Table of distance to the site's neighbours, density of states near the Fermi level and change in volume per atom for point defects in crystals that contain niobium

For 8 point defects in crystals that contain niobium, the distance to the site's neighbours, density of states near the Fermi level and change in volume per atom were calculated with optB88-vdW in CP2K and collected in the table below.

\begin{tabular}{lrrrrr}
\hline
crystal & crystal structure & defect & mean distance to neighbours (Å) & DOS within 0.4 eV of the Fermi level (states/eV per atom) & change in volume (\%) \\
\hline
TaNbC2 & R-3m & W-doped, cell of 28 atoms & 2.2324 & 0.35 & -0.68 \\
TaNbTe2SeS & P3m1 & P-doped, cell of 36 atoms & 2.4721 & 0.72 & 0.39 \\
NbWSe4 & P-6m2 & 6.25\% P & 2.4286 & 0.50 & -0.62 \\
NbSn2Se3S3 & P3m1 & As-doped, cell of 36 atoms & 2.6106 & 0.27 & -0.16 \\
TaNbS8 & P422 & 12.5\% Se & 2.3718 & 0.25 & 2.66 \\
NbSi2 & P6\_422 & 16.7\% As & 2.9189 & 0.32 & 2.24 \\
Nb & bcc & 12.5\% Ba & 2.9461 & 1.32 & 8.09 \\
NbMoSe4 & P-6m2 & 25\% Sb & 2.8881 & 0.81 & 3.62 \\
\hline
\end{tabular}

The table showed a tendency for crystals of larger distance to the site's neighbours to have a larger change in volume per atom. Compared with TaNbS8 with 12.5% Se, As-doped NbSn2Se3S3 had a larger distance to the site's neighbours, 2.6106 Å against 2.3718 Å, but a smaller change in volume per atom, −0.16 % against 2.66 %, contrary to the tendency. The distance to the site's neighbours was almost equal for NbSi2 with 16.7% As (2.9189 Å) and Nb with 12.5% Ba (2.9461 Å), whereas the change in volume per atom was distinctly different (2.24 % and 8.09 %).